The table lists volume per atom and formation energy for 9 crystals that contain oxygen, calculated with LDA in CP2K. Mean atomic masses are listed for reference. They follow from the formula alone.

```
crystal      structure  volume per atom (Å³)  mean atomic mass (u)  formation energy (eV/atom)
Bi4AsIO4          C2/m                19.363                   110                       -0.91
KAgO            I4/mmm                20.387                    54                       -0.91
CdSnO2          P2_1/m                16.413                    66                       -1.20
SnO               Cmce                16.848                    67                       -1.24
Zn2AlAgS2O2       Fmm2                15.192                    45                       -1.30
Cd3SO6          P2_1/m                12.549                    47                       -1.34
Cd2SiO4         I4/mmm                10.248                    45                       -1.80
ScAsO4        I4_1/amd                11.170                    31                       -2.49
ZrSnO4          I4_1/a                11.074                    46                       -2.80
```

KAgO tops the table in volume per atom with 20.387 Å³, while Cd2SiO4 comes last with 10.248 Å³. The formation energy and the volume per atom tend to rise together: a higher formation energy usually comes with a larger volume per atom. CdSnO2 and SnO go against this. The formation energy is -1.20 eV/atom for CdSnO2 and -1.24 eV/atom for SnO, while the volume per atom is 16.413 Å³ for CdSnO2 and 16.848 Å³ for SnO, so CdSnO2 has the smaller volume per atom despite its higher formation energy.